## Crystals that contain tantalum, calculated mean nearest-neighbour distance, maximum zone-centre phonon frequency without LO shift and shear modulus

The table lists mean nearest-neighbour distance, maximum zone-centre phonon frequency without LO shift and shear modulus for 7 crystals that contain tantalum, calculated with PET-OMat-S in UPET.

| crystal | mean nearest-neighbour distance (Å) | max. phonon at Γ, no LO shift (cm⁻¹) | shear modulus (GPa) |
|---|---|---|---|
| Ta2CuRu (P4/mmm) | 2.71 | 171.44 | 32 |
| Hf6TaSi7 (C2/m) | 2.64 | 354.17 | 40 |
| TiTaCu (P4/nmm) | 2.71 | 244.70 | 46 |
| TaAl (P4/mmm) | 2.82 | 295.53 | 53 |
| TiTaN (Cmmm) | 2.09 | 685.29 | 119 |
| TaNbC2 (R-3m) | 2.24 | 654.10 | 172 |
| Ta2NbN3 (Pmm2) | 2.09 | 662.44 | 174 |

As maximum zone-centre phonon frequency without LO shift rises, shear modulus mostly rises too. Against this tendency, the maximum zone-centre phonon frequency without LO shift of Hf6TaSi7 exceeds that of TiTaCu (354.17 cm⁻¹ against 244.70 cm⁻¹), while its shear modulus is lower: 40 GPa against 46 GPa. Of all entries, Ta2NbN3 has the highest shear modulus (174 GPa) and Ta2CuRu the lowest (32 GPa).